Listed below are 12 crystals that contain gallium together with their densities of states near the Fermi level, as calculated with PBE in CP2K. Before these calculations, all structures were relaxed with PBEsol. The mean atomic mass is not a result of the calculations. It follows directly from the chemical formula.

```
crystal             mean atomic mass (u)  DOS within 0.2 eV of the Fermi level (states/eV per atom)
AlGa3Sb2N2 (Cm)                     63.5                                                      0.192
Ga2GeS4 (I-4m2)                     48.6                                                      0.223
GaCu2Au (Heusler)                   98.4                                                      0.273
GaGeN2 (P6_3/mmc)                   42.6                                                      0.344
YGaH2Se2 (Pmm2)                     53.1                                                      0.453
Ga4Ni3 (C2/m)                       65.0                                                      0.465
GaTlSb2 (P4/mmm)                   129.4                                                      0.485
HfGa2Co2 (I4/mmm)                   87.2                                                      0.509
GaInAs2 (Pmmn)                      83.6                                                      0.551
LaTiGa4 (P6/mmm)                    77.6                                                      0.613
ScAlGa2O6 (P4/mmm)                  30.7                                                      0.614
Zr3Ga2 (P4/mbm)                     82.6                                                      1.043
```

No clear connection between the density of states near the Fermi level and the mean atomic mass emerges from these data. The density of states near the Fermi level spans a range from 0.192 states/eV per atom for AlGa3Sb2N2 to 1.043 states/eV per atom for Zr3Ga2. LaTiGa4 and ScAlGa2O6 have almost equal density of states near the Fermi level, 0.613 states/eV per atom and 0.614 states/eV per atom, yet their mean atomic mass is quite different: 77.6 u for the first and 30.7 u for the second.